### Table of density of states near the Fermi level and distance to the site's neighbours for scandium-doped crystals

Listed below are 15 scandium-doped crystals with their density of states near the Fermi level and distance to the site's neighbours. These are calculated values, obtained with PBE+D3(BJ) in VASP 6.6.1.

```
crystal    crystal structure                                                                defect  DOS within 0.4 eV of the Fermi level (states/eV per atom)  mean distance to neighbours (Å)
VWSe4                  P-6m2                                            Sc-doped, cell of 24 atoms                                                       0.50                             2.61
MoSnSe2S2               P3m1                                            Sc-doped, cell of 24 atoms                                                       0.21                             2.59
TiMoS4                 P-6m2                                            Sc-doped, cell of 24 atoms                                                       0.17                             2.49
VMoSe2S2               P-6m2  Sc-doped, +2.4% biaxial strain in the (0001) plane, cell of 24 atoms                                                       0.48                             2.50
Ti2Se3S                 P3m1                                            Sc-doped, cell of 24 atoms                                                       0.50                             2.64
TaWSe4                 P-6m2                                            Sc-doped, cell of 24 atoms                                                       0.30                             2.63
HfW3S8                 P-6m2                                            Sc-doped, cell of 36 atoms                                                       0.22                             2.54
TiSe2              CdI2 type  Sc-doped, −3.6% biaxial strain in the (0001) plane, cell of 27 atoms                                                       0.34                             2.59
NbWMo2S8                P3m1                                            Sc-doped, cell of 36 atoms                                                       0.32                             2.52
ReMo3S8                 Pmm2                                            Sc-doped, cell of 24 atoms                                                       0.47                             2.47
VMoS4                  P-6m2                                            Sc-doped, cell of 24 atoms                                                       0.36                             2.48
TaWSe2S2                P3m1                                            Sc-doped, cell of 24 atoms                                                       0.27                             2.58
TaNbSeS3                P3m1                                            Sc-doped, cell of 24 atoms                                                       0.59                             2.54
TaMoSe2S2               P3m1                                            Sc-doped, cell of 24 atoms                                                       0.27                             2.58
TaWS4                  P-3m1                                            Sc-doped, cell of 36 atoms                                                       0.29                             2.52
```

At 0.59 states/eV per atom, the density of states near the Fermi level of Sc-doped TaNbSeS3 is the highest in the table. That of Sc-doped TiMoS4, at 0.17 states/eV per atom, is the lowest. Across these crystals, the distance to the site's neighbours and the density of states near the Fermi level vary without any clear relation to each other. The mean density of states near the Fermi level is 0.45 states/eV per atom for the 3 crystals that contain vanadium, against 0.33 states/eV per atom for the rest.